For 8 crystals of space group Pmm2, the degree of spin polarisation near the Fermi level, density of states near the Fermi level and maximum atomic spin moment were calculated with PBE using SIESTA 5.4.2, and the results are collected below. Lattice parameters and atomic positions were fixed at the values from a PBEsol relaxation. The mean atomic mass is taken from the formulas. It is not an output of the calculations.

| crystal | degree of spin polarisation (%) | DOS within 0.2 eV of the Fermi level (states/eV per atom) | max. spin moment of an atom (μB) | mean atomic mass (u) |
|---|---|---|---|---|
| Fe2CoPt2Ir3 | 14 | 0.974 | 3.012 | 142.18 |
| CoRu3 | 1 | 0.999 | 0.505 | 90.54 |
| CoCu3 | 58 | 0.836 | 1.481 | 62.39 |
| Cr2WMoN4 | 25 | 0.557 | 1.370 | 54.98 |
| Ba2VCoO6 | 56 | 0.270 | 2.314 | 48.05 |
| Ba2VFeO6 | 37 | 0.268 | 3.311 | 47.74 |
| ZrTiCr2N4 | 50 | 0.261 | 2.357 | 37.39 |
| LiMn2InO4 | 65 | 0.116 | 4.468 | 36.95 |

- A higher degree of spin polarisation near the Fermi level mostly goes with a lower density of states near the Fermi level, though not in every case.
- Compared with Ba2VFeO6, CoCu3 has a higher degree of spin polarisation near the Fermi level (58 % versus 37 %) and yet a higher density of states near the Fermi level (0.836 states/eV per atom versus 0.268 states/eV per atom).
- The 3 crystals that contain oxygen have a mean degree of spin polarisation near the Fermi level of 53 %, the others one of 30 %.
- The highest degree of spin polarisation near the Fermi level in the table belongs to LiMn2InO4 (65 %), the lowest degree of spin polarisation near the Fermi level to CoRu3 (1 %).